The table lists the distance to the site's neighbours and change in volume per atom of 17 point defects in crystals that contain cobalt. All values were calculated with PET-OMat-S in UPET 0.3.1.

| crystal | crystal structure | defect | mean distance to neighbours (Å) | change in volume (%) |
|---|---|---|---|---|
| FeCoNi | P3m1 | Zn-doped, cell of 27 atoms | 2.51 | −2.058 |
| Co2Pd | I4/mmm | 11.1% Ni | 2.61 | −1.383 |
| TaCo2 | cubic Laves | 25% Mo | 2.79 | −1.333 |
| TaAlCo2 | P4/mmm | 12.5% V | 2.66 | −1.009 |
| Al2CoNi | P4/mmm | 12.5% Fe | 2.48 | −0.037 |
| FeCo3Ni3Pt | P4mm | 8.33% Cu, −1.5% biaxial strain in the (001) plane | 2.52 | 0.105 |
| CoNi3Si8 | Pmmm | Mn-doped, cell of 24 atoms | 2.32 | 0.113 |
| ZrCo2Si2 | I4/mmm | 10% Fe | 2.23 | 0.174 |
| Al2CoRu | Heusler | Mo-doped, cell of 32 atoms | 2.63 | 1.088 |
| CoNiPdPt | Pmmm | 25% Al | 2.69 | 1.137 |
| LaCoCuSi2 | I-4m2 | Mn-doped, cell of 25 atoms | 2.47 | 1.141 |
| Co8Si7Ge | R3 | 6.25% Ru | 2.60 | 1.462 |
| ZnCo2S4 | spinel | Ti-doped, cell of 28 atoms | 2.44 | 1.603 |
| NbCo2 | cubic Laves | Pt-doped, cell of 24 atoms | 2.47 | 2.340 |
| Fe3Co4Ni5 | Pmmm | 20% Ga | 2.55 | 2.384 |
| CoNi2Si6 | Immm | 16.7% Ge | 2.39 | 3.135 |
| Al2CoNi4Si3 | Amm2 | 12.5% Ag | 2.71 | 5.083 |

In this set, the distance to the site's neighbours does not follow the change in volume per atom in any clear way. The distance to the site's neighbours ranges from 2.23 Å for ZrCo2Si2 with 10% Fe to 2.79 Å for TaCo2 with 25% Mo.